The values of band gaps shown here for 7 crystals of space group Cm come from LAK calculations carried out in VASP. Before these calculations, all structures had been relaxed using PBEsol. The mean atomic mass was worked out from the formula of each crystal, not from the calculations.

| crystal | mean atomic mass (u) | band gap (eV) |
|---|---|---|
| MgZn2CdTe4 | 97.23 | 2.1 |
| Hf2Ti2NbN5 | 61.57 | 0.0 |
| AlGa2As3N6 | 39.60 | 1.5 |
| GeC | 42.32 | 0.0 |
| SrHfTaNbO8 | 55.66 | 3.7 |
| Zn3CdHg2Se6 | 98.63 | 1.0 |
| Ga4Sb3P | 84.39 | 0.4 |

Set against each other, the mean atomic mass and the band gap of these crystals show no clear connection. These results say nothing about whether every crystal here can actually be made. Some are known only from calculations.